Arsenic-doped crystals compared by change in volume per atom, distance to the site's neighbours and substitution energy

Calculated values of change in volume per atom, distance to the site's neighbours and substitution energy for 8 arsenic-doped crystals follow. All runs used LDA in SIESTA 5.4.2.

| crystal | crystal structure | defect | change in volume (%) | mean distance to neighbours (Å) | substitution energy (eV) |
|---|---|---|---|---|---|
| Mg3SeS2 | P3m1 | As-doped, cell of 24 atoms | 1.7 | 2.5873 | 3.652 |
| CdS | zinc blende | As-doped, cell of 32 atoms | 0.6 | 2.5275 | 2.752 |
| TaMoSe2S2 | P3m1 | As-doped, cell of 24 atoms | 0.5 | 2.5530 | 2.607 |
| Mg4TeSe3 | P-43m | As-doped, cell of 32 atoms | 0.2 | 2.5939 | 2.891 |
| Mg2Si | antifluorite | As-doped, cell of 24 atoms | 0.1 | 2.7985 | −1.051 |
| W2TeSe2S | P3m1 | As-doped, cell of 24 atoms | −0.7 | 2.5608 | 1.212 |
| GeSb2Te4 | R3m | As-doped, cell of 28 atoms | −1.8 | 2.7718 | 0.270 |
| W3MoTe4Se4 | Pmm2 | As-doped, cell of 24 atoms | −2.2 | 2.5223 | 0.592 |

Change in volume per atom and substitution energy mostly rise together here. One exception: As-doped Mg2Si has a larger change in volume per atom than As-doped W3MoTe4Se4 (0.1 % against −2.2 %), while its substitution energy is lower (−1.051 eV against 0.592 eV). The substitution energy is highest for As-doped Mg3SeS2 (3.652 eV) and lowest for As-doped Mg2Si (−1.051 eV). The 4 crystals that contain sulfur have a mean substitution energy of 2.556 eV, the others one of 0.675 eV.